### Results for crystals that contain germanium: density and volume per atom

Below you will find density and volume per atom of 11 crystals that contain germanium. The numbers come from r2SCAN-L calculations run in VASP 6.6.1. Unlike the other columns, mean atomic mass follows from the chemical formula alone.

```
crystal	structure	density (g/cm³)	mean atomic mass (u)	volume per atom (Å³)
MgGeAsP	I2_12_12_1	3.615	50.7	23.295
GeSe2	C222_1	4.144	76.9	30.794
Si3GeO8	Cmmm	4.796	23.7	8.220
GeN2	Pa-3	6.429	33.5	8.665
Mo2SiGe	Cmmm	8.063	73.2	15.066
MnCo2Ge	Heusler	8.776	61.4	11.610
Ni2Pd2SiGe	P4mm	8.974	71.8	13.290
WMoSiGe3	Amm2	9.809	87.6	14.835
ZrPtGe	half-Heusler	10.035	119.6	19.799
TaVGe	I4/mmm	10.311	101.5	16.347
Ta2SiGe	Cmmm	11.777	115.7	16.307
```

The density is highest for Ta2SiGe, at 11.777 g/cm³, and lowest for MgGeAsP, at 3.615 g/cm³. Sorting by mean atomic mass mostly sorts by density as well: crystals with a higher mean atomic mass generally show a higher density. The trend breaks for GeSe2 and MnCo2Ge. With 76.9 u against 61.4 u, the mean atomic mass of GeSe2 is higher, while its density of 4.144 g/cm³ is lower than the 8.776 g/cm³ of MnCo2Ge. The lower density of GeSe2 comes entirely from the space its atoms take up. Its volume per atom is 30.794 Å³, against 11.610 Å³ for MnCo2Ge, which more than cancels the heavier atoms. MgGeAsP and Si3GeO8 do not follow the trend either. The mean atomic mass of MgGeAsP is higher (50.7 u versus 23.7 u), while its density is lower (3.615 g/cm³ versus 4.796 g/cm³ for Si3GeO8). MgGeAsP has the heavier atoms, but Si3GeO8 is still denser. The atoms of MgGeAsP each take up 23.295 Å³, while those of Si3GeO8 take up 8.220 Å³.